## Comparing Young's modulus, density, lattice parameter a and elastic constant C44 across crystals of space group R-3 that contain oxygen

For 7 crystals of space group R-3 that contain oxygen, the Young's modulus, density, lattice parameter a and elastic constant C44 were calculated with r2SCAN+rVV10. The calculations were done in the unnamed plane-wave code. The table shows the results.

| crystal | Young's modulus (GPa) | density (g/cm³) | a (Å) | C44 (GPa) |
|---|---|---|---|---|
| Al2O3 | 350 | 3.813 | 4.80 | 103.7 |
| MnNiO3 | 293 | 5.826 | 4.87 | 114.6 |
| MgCoO3 | 248 | 4.723 | 4.87 | 93.0 |
| MgGeO3 | 277 | 5.000 | 4.93 | 94.9 |
| ScInO3 | 205 | 5.695 | 5.41 | 78.8 |
| In2O3 | 171 | 6.924 | 5.54 | 52.4 |
| La2MnCdO6 | 119 | 7.043 | 5.75 | 33.0 |

The table spans values of the Young's modulus from 119 GPa to 350 GPa. The top value is found for Al2O3. The bottom value is found for La2MnCdO6. The columns for elastic constant C44 and Young's modulus show a trend. The Young's modulus mostly increases as the elastic constant C44 increases. One exception can be seen when MnNiO3 is compared with Al2O3. MnNiO3 has the higher elastic constant C44, 114.6 GPa against 103.7 GPa. But its Young's modulus is lower, 293 GPa against 350 GPa.